For 11 point defects in crystals that contain tellurium, the maximum shift of a host atom, outward shift of the neighbours and defect formation energy were computed with PET-OMat-S in UPET 0.3.1. The table shows them.

| crystal | crystal structure | defect | max. shift of a host atom (Å) | mean outward shift of neighbours (Å) | defect formation energy (eV) |
|---|---|---|---|---|---|
| Zn3HgTe4 | P3m1 | Hg-on-Zn antisite (site 1 of 3), cell of 32 atoms | 0.186 | 0.1 | 0.7 |
| Cs2Te3 | Cmc2_1 | Te vacancy (5-fold site), cell of 29 atoms | 1.064 | 0.4 | 0.0 |
| ZnCdTeSe | P3m1 | Se vacancy, cell of 35 atoms | 0.714 | -0.3 | 2.7 |
| Bi3SbTe3S3 | – | S vacancy (next to 5 Bi and 1 Sb), sheet, cell of 19 atoms | 0.252 | -0.1 | 1.8 |
| MgCd3Te4 | P3m1 | Te vacancy (site 2 of 4), cell of 31 atoms | 1.370 | -0.1 | 2.4 |
| Cd3TeSeS | Imm2 | Te-on-S antisite, cell of 30 atoms | 0.262 | 0.2 | 0.4 |
| W3TeS5 | – | W vacancy (next to 5 S and 1 Te), sheet, cell of 26 atoms | 0.164 | 0.0 | 5.0 |
| Bi3SbTe3Se3 | – | Te vacancy (next to 4 Bi and 2 Sb), sheet, cell of 19 atoms | 0.318 | -0.1 | 1.8 |
| Mg2Zn2HgTe5 | R3m | Te vacancy (site 4 of 5), cell of 29 atoms | 1.209 | 0.0 | 2.8 |
| AlCuTe2 | P-3m1 | Cu vacancy, cell of 35 atoms | 0.110 | 0.0 | -0.5 |
| HfTe2 | – | Te-on-Hf antisite, sheet, cell of 36 atoms | 0.113 | 0.1 | 4.3 |

The outward shift of the neighbours does not follow the maximum shift of a host atom in any clear way in this set. The maximum shift of a host atom ranges from 0.110 Å for the Cu vacancy in AlCuTe2 to 1.370 Å for the Te vacancy in MgCd3Te4.